Results for crystals that contain cobalt: Debye temperature, longitudinal speed of sound, density and elastic constant C12

Listed below are 9 crystals that contain cobalt with their Debye temperature, longitudinal speed of sound, density and elastic constant C12. All values were calculated with EAM, using LAMMPS.

```
crystal              elastic Debye temperature (K)  longitudinal speed of sound (km/s)  density (g/cm³)  C12 (GPa)
CoCu2Ag (R3m)                               268.07                                 4.3              9.2        101
Co2NiPd (P-6m2)                             364.60                                 5.1              9.6        146
Co2NiCu4Pt (P4mm)                           327.03                                 4.4             11.0         67
CoNi2Pd (I-4m2)                             352.80                                 4.9              9.7        143
Co3Ni2Pt (I4_1/amd)                         342.33                                 4.8             11.9        167
Fe2Co5Ni (P4/mmm)                           373.62                                 5.2              8.6         71
FeCoPt2 (R-3m)                              270.24                                 4.2             16.4        183
CoPt3 (Cu3Au type)                          286.19                                 4.5             19.2        246
Co2Cu2Pt (R3m)                              297.45                                 4.2             12.1        121
```

Of the crystals listed, Fe2Co5Ni has the highest Debye temperature (373.62 K). The lowest belongs to CoCu2Ag (268.07 K). On the whole, the Debye temperature is higher where the longitudinal speed of sound is higher.

CoCu2Ag goes against this. Its longitudinal speed of sound is higher than that of Co2Cu2Pt (4.3 km/s against 4.2 km/s), yet its Debye temperature is lower (268.07 K against 297.45 K). Taking the 5 crystals that contain nickel, the Debye temperature averages 352.08 K, against 280.49 K for the remainder.